# Crystals that contain lead: calculated effective hole mass, effective electron mass and minimum direct gap

The effective hole mass, effective electron mass and minimum direct gap in this table belong to 9 crystals that contain lead and result from calculations with LDA in GPAW 26.7.0.

```
crystal            hole mass (mₑ)  electron mass (mₑ)  minimum direct gap (eV)
TiSnPb2O6 (Fm-3m)             0.5               0.271                     2.61
HfTi2Pb3O9 (Cm)               0.5               0.770                     2.33
SnPbO3 (P4mm)                 0.9               0.280                     2.62
SiPbC2 (P-4m2)                0.3               0.294                     1.30
SiPbC2 (P3m1)                 0.3               0.309                     0.53
MoPbO4 (I4_1/a)               1.2               0.880                     2.58
Ti2SnPb3O9 (Cm)               0.6               1.147                     2.48
PbO (P4/nmm)                  2.4               0.292                     2.21
PbSb2O6 (P-31m)               0.7               0.414                     2.41
```

The effective electron mass and the minimum direct gap show no clear relation in this table. Of all entries, Ti2SnPb3O9 shows the largest effective electron mass (1.147 mₑ) and TiSnPb2O6 the smallest (0.271 mₑ).